# The formation energy and volume per atom of crystals that contain carbon

This table covers 12 crystals that contain carbon. For each, the formation energy and volume per atom were computed with WC. SIESTA was used.

\begin{tabular}{lrr}
\hline
crystal & formation energy (eV/atom) & volume per atom (Å³) \\
\hline
SiGePb4C2 (Pm) & 1.0879 & 25.1 \\
BaC2 (I4/mmm) & 0.1271 & 22.3 \\
GeSn2C (Pm) & 0.5349 & 21.0 \\
Si9C (R3m) & 0.1906 & 18.3 \\
NbSiGeC (R3m) & 0.3147 & 16.8 \\
Li2Mg2CS (P4mm) & -0.3150 & 16.1 \\
Hf2SiC (Imm2) & -0.3638 & 14.4 \\
NbAlWC (P6\_3mc) & -0.3378 & 13.8 \\
Hf2VC3 (I4/mmm) & -0.7615 & 11.3 \\
Ti2Ta3C5 (C2/m) & -0.8986 & 10.7 \\
Ti6CN5 (P-3m1) & -2.0175 & 9.5 \\
VCrB7C (Pm) & -0.2655 & 7.3 \\
\hline
\end{tabular}

The volume per atom ranges from 7.3 Å³ for VCrB7C to 25.1 Å³ for SiGePb4C2. On the whole, the volume per atom is larger in crystals whose formation energy is higher. The trend is not without exceptions. Against this tendency, the volume per atom of VCrB7C (7.3 Å³) is smaller than that of Hf2SiC (14.4 Å³), although VCrB7C has a higher formation energy (−0.2655 eV/atom against −0.3638 eV/atom). Of these crystals, 3 contain germanium. Their mean volume per atom is 21.0 Å³. For the others, it is 13.7 Å³.